Using VASP 6.6.1 with PW91+U, I obtained band gap and density for 9 crystals that contain zinc. These are listed in the table.

| crystal | band gap (eV) | density (g/cm³) |
|---|---|---|
| MgZnSn2O6 (R3) | 2.2 | 6.076 |
| MgZnSeS (Pmm2) | 2.1 | 3.612 |
| SrZnSn2O6 (R3) | 1.7 | 6.163 |
| CaZnPI (R3m) | 1.6 | 3.843 |
| ZnCdSn2O6 (R3) | 1.3 | 6.826 |
| CaZnAsI (R3m) | 1.2 | 4.133 |
| CaZnIN (R3m) | 0.3 | 5.231 |
| Zn3NCl3 (Pm-3m) | 0.2 | 4.679 |
| ZnHgTeSe (P3m1) | 0.0 | 6.576 |

I find the largest band gap for MgZnSn2O6 (2.2 eV) and the smallest for ZnHgTeSe (0.0 eV). The density and the band gap do not appear to be related in any clear way here.